### Data set: density and elastic constant C44 of crystals that contain boron

What follows is a table of density and elastic constant C44 for 15 crystals that contain boron, computed with MACE 0.3.16 at the MACE-MPA-0 level.

| crystal | structure | density (g/cm³) | C44 (GPa) |
|---|---|---|---|
| AlBP2 | P-4m2 | 2.63 | 56.0 |
| Li3InB | Pm-3m | 2.98 | 7.9 |
| Al2CuB6 | R-3m | 4.04 | 15.9 |
| Sc4BN5 | R-3m | 4.14 | 102.0 |
| In2BP3 | P3m1 | 4.27 | 21.8 |
| NdB6 | Pm-3m | 4.83 | 62.9 |
| AgGeBO4 | I-4 | 4.86 | 30.7 |
| CeB6 | Pm-3m | 4.87 | 53.6 |
| GaBAsN | P3m1 | 5.31 | 39.8 |
| BSb | zinc blende | 5.91 | 74.2 |
| InBN2 | R3m | 5.98 | 63.6 |
| AlIn6BN8 | P-42m | 6.45 | 81.8 |
| Co21Pt2B6 | Fm-3m | 9.61 | 98.0 |
| W3MoB8 | P3m1 | 10.91 | 167.3 |
| WMoB2 | I4_1md | 11.95 | 252.9 |

- Across the table, crystals with a higher density tend to have a higher elastic constant C44 as well, although the trend is not strict.
- An example that runs the other way is GaBAsN, whose density of 5.31 g/cm³ is higher than the 4.14 g/cm³ of Sc4BN5, while its elastic constant C44, 39.8 GPa, is lower than the 102.0 GPa found for Sc4BN5.
- The elastic constant C44 ranges from 7.9 GPa for Li3InB up to 252.9 GPa for WMoB2.